For 6 crystals of space group P3m1 that contain chlorine, the table gives the minimum direct gaps as calculated with HSE06 in VASP 6.6.1. Relaxation of the structures was done earlier with PBE+D3(BJ), not with the method used here. Unlike the other columns, the mean atomic mass is taken from the formula.

```
crystal   minimum direct gap (eV)  mean atomic mass (u)
Zn2NCl                      1.126                  45.1
Zn2PCl                      0.432                  49.3
MgZnAsCl                    0.538                  50.0
TiAsCl                      1.658                  52.7
MgCdAsCl                    0.356                  61.8
CuBiSbCl                    1.432                 107.4
```

No clear trend connects minimum direct gap with mean atomic mass in this table. TiAsCl tops the table in minimum direct gap with 1.658 eV, while MgCdAsCl is at the bottom with 0.356 eV.